Point defects in crystals that contain molybdenum: gap between filled and empty levels and outward shift of the neighbours

The table below gives the gap between filled and empty levels and outward shift of the neighbours of 7 point defects in crystals that contain molybdenum, calculated with PBE in Quantum ESPRESSO 7.5.

| crystal | crystal structure | defect | gap between filled and empty levels (eV) | mean outward shift of neighbours (Å) |
|---|---|---|---|---|
| Li2ZrMoO6 | R3 | Zr-on-Mo antisite, cell of 40 atoms | 0.000 | 0.15 |
| MoSe2 | – | Mo vacancy, sheet, cell of 35 atoms | 0.000 | -0.04 |
| W2MoSi6 | C222 | Si-on-Mo antisite, cell of 36 atoms | 0.000 | -0.01 |
| MgMo2P2O10 | P1 | Mo vacancy (site 2 of 2), cell of 29 atoms | 0.024 | 0.16 |
| MoS2 | – | Mo vacancy, sheet, cell of 35 atoms | 0.164 | 0.01 |
| MoTeSe | – | Te-on-Se antisite, sheet, cell of 36 atoms | 1.270 | 0.02 |
| MoSeS | – | Se-on-S antisite, sheet, cell of 36 atoms | 1.578 | 0.01 |

In this table there is no clear relation between outward shift of the neighbours and gap between filled and empty levels.